Calculated maximum gap near the Fermi level and maximum shift of a host atom for point defects in crystals that contain tin

For 11 point defects in crystals that contain tin, I give the maximum gap near the Fermi level and maximum shift of a host atom below. These are calculated values, obtained with PBE as implemented in VASP 6.6.1.

\begin{tabular}{lrrrr}
\hline
crystal & crystal structure & defect & max. gap near the Fermi level (eV) & max. shift of a host atom (Å) \\
\hline
GeSn3O8 & Pmm2 & Sn vacancy (site 1 of 6), cell of 23 atoms & 0.65 & 0.43 \\
SnO2 & Cmmm & O vacancy (site 2 of 2), −2.4\% biaxial strain in the (110) plane, cell of 23 atoms & 1.31 & 0.16 \\
Hf4Si2GeSnO16 & P-4m2 & O vacancy (site 3 of 4), cell of 23 atoms & 2.17 & 0.49 \\
SnPbTeSe & R3m & Pb vacancy, cell of 27 atoms & 0.55 & 0.22 \\
Sn4SeS7 & R3m & F interstitial, cell of 25 atoms & 0.64 & 0.83 \\
Si2GeSnO8 & Cmmm & Ge-on-Si antisite, cell of 24 atoms & 2.06 & 0.09 \\
Sn2SeS3 & Ima2 & S-on-Se antisite, cell of 24 atoms & 0.88 & 0.02 \\
Ge3SnO8 & Cmmm & O vacancy (site 2 of 3), cell of 23 atoms & 0.69 & 0.16 \\
HfSnO4 & Cmmm & O vacancy (next to 1 Hf and 2 Sn), +1.6\% biaxial strain in the (100) plane, cell of 23 atoms & 0.64 & 0.16 \\
Si5Ge6Sn & Pm & Si-on-Ge antisite (site 6 of 6), cell of 24 atoms & 0.26 & 0.04 \\
Si3Sn & P-4m2 & Si-on-Sn antisite, cell of 32 atoms & 0.27 & 0.18 \\
\hline
\end{tabular}

For maximum gap near the Fermi level, the range runs from 0.26 eV for the Si-on-Ge antisite in Si5Ge6Sn up to 2.17 eV for the O vacancy in Hf4Si2GeSnO16. Across this table, knowing the maximum shift of a host atom says little about the maximum gap near the Fermi level.